Calculations with r2SCAN in VASP have now been completed for 14 silicon-doped crystals, and the table presents the resulting substitution energy and maximum atomic spin moment.

| crystal | crystal structure | defect | substitution energy (eV) | max. spin moment of an atom (μB) |
|---|---|---|---|---|
| Mn3Al10 | P6_3/mmc | Si-doped, cell of 26 atoms | 0.565 | 2.128 |
| TiAlCo2 | Heusler | Si-doped, cell of 32 atoms | -0.434 | 0.865 |
| NbInO4 | P2/c | Si-doped, cell of 24 atoms | 0.222 | 0.590 |
| ZnS | zinc blende | Si-doped, cell of 32 atoms | 5.082 | 0.364 |
| NaNO3 | R-3c | Si-doped, cell of 30 atoms | -3.954 | 0.254 |
| Al5GaN6 | P31m | Si-doped, cell of 36 atoms | 8.396 | 0.220 |
| P | – | Si-doped, sheet, cell of 32 atoms | 1.020 | 0.218 |
| KNa2AsO4 | I-42m | Si-doped, cell of 32 atoms | -1.888 | 0.215 |
| Ga2In3N5 | R3m | Si-doped, cell of 30 atoms | 3.845 | 0.198 |
| CdGeP2 | I-42d | Si-doped, cell of 32 atoms | 1.541 | 0.181 |
| YSc5In2N8 | R3m | Si-doped, cell of 48 atoms | 5.784 | 0.169 |
| ZnN2O6 | Pa-3 | Si-doped, cell of 36 atoms | -4.376 | 0.157 |
| Al5In2As4P3 | R3m | Si-doped, cell of 42 atoms | 2.628 | 0.110 |
| AlBN2 | Pmc2_1 | Si-doped, cell of 64 atoms | 1.580 | 0.084 |

No clear relation between maximum atomic spin moment and substitution energy is apparent in this table.